Mean nearest-neighbour distance and elastic constant C13 in a set of crystals that contain sulfur

For 6 crystals that contain sulfur we calculated the mean nearest-neighbour distance and elastic constant C13 with LDA, using SIESTA, and the results are collected in the following table.

```
crystal   structure  mean nearest-neighbour distance (Å)  C13 (GPa)
WS2             R3m                               2.3918       19.9
Ga3Pb2S2       R-3m                               2.8122       44.5
CdHgS2         P3m1                               2.5159       61.2
HgS        wurtzite                               2.4974       63.7
PdS       NiAs type                               2.4874      137.1
NbS       NiAs type                               2.4913      159.9
```

The mean nearest-neighbour distance spans from 2.3918 Å for WS2 to 2.8122 Å for Ga3Pb2S2. Knowing the mean nearest-neighbour distance of a crystal here tells us little about its elastic constant C13. With mean nearest-neighbour distances of 2.4974 Å and 2.4913 Å, HgS and NbS are nearly alike in this respect, yet the elastic constant C13 of HgS is 63.7 GPa and that of NbS is 159.9 GPa.